Computed values of outward shift of the neighbours, maximum shift of a host atom and maximum gap near the Fermi level for point defects in crystals that contain scandium

The following table contains calculated outward shift of the neighbours, maximum shift of a host atom and maximum gap near the Fermi level for 6 point defects in crystals that contain scandium. The calculations used PBEsol as implemented in Quantum ESPRESSO 7.5.

| crystal | crystal structure | defect | mean outward shift of neighbours (Å) | max. shift of a host atom (Å) | max. gap near the Fermi level (eV) |
|---|---|---|---|---|---|
| Sc3AlN4 | Pmmm | Al-on-Sc antisite (site 2 of 2), +0.75% biaxial strain in the (100) plane, cell of 32 atoms | −0.1 | 0.081 | 0.36 |
| ScInN2 | R-3m | Sc-on-In antisite, cell of 28 atoms | −0.1 | 0.060 | 1.71 |
| Sc3GaN4 | Pmmm | N vacancy (site 2 of 3), cell of 31 atoms | 0.1 | 0.093 | 0.26 |
| Y2Sc2InN5 | Cm | In-on-Sc antisite (site 1 of 2), cell of 30 atoms | 0.1 | 0.094 | 1.15 |
| Sc4InN5 | R-3m | N vacancy (site 3 of 3), cell of 29 atoms | 0.1 | 0.095 | 0.82 |
| YScAl4N6 | Cm | Al vacancy (site 2 of 2), cell of 35 atoms | 0.3 | 0.325 | 2.07 |

In general, the outward shift of the neighbours is larger where the maximum shift of a host atom is larger.